Below are the maximum atomic spin moment, distance to the site's neighbours, substitution energy and maximum gap near the Fermi level of 6 gallium-doped crystals that contain carbon. They were calculated with VASP 6.6.1, using PBEsol.

| crystal | crystal structure | defect | max. spin moment of an atom (μB) | mean distance to neighbours (Å) | substitution energy (eV) | max. gap near the Fermi level (eV) |
|---|---|---|---|---|---|---|
| MnCO3 | R-3c | Ga-doped, cell of 40 atoms | 4.5 | 2.22 | 1.3 | 0.811 |
| CO2 | P3_121 | Ga-doped, cell of 27 atoms | 0.1 | 1.80 | −0.9 | 5.941 |
| C | Ia-3 | Ga-doped, cell of 32 atoms | 0.3 | 1.87 | 6.3 | 1.361 |
| GeC3O8 | C2 | Ga-doped, cell of 24 atoms | 0.1 | 1.82 | −1.5 | 4.213 |
| Na2MgC2O6 | R-3 | Ga-doped, cell of 44 atoms | 0.1 | 1.75 | 3.2 | 4.366 |
| SiCO4 | P2_1 | Ga-doped, cell of 24 atoms | 0.2 | 1.83 | −1.1 | 5.198 |

Crystals with a larger distance to the site's neighbours mostly had a larger maximum atomic spin moment as well. Ga-doped MnCO3 had the largest distance to the site's neighbours in the table (2.22 Å), and Ga-doped Na2MgC2O6 had the smallest distance to the site's neighbours (1.75 Å). Only neutral defects were considered, with energies for atoms exchanged with the pure elements.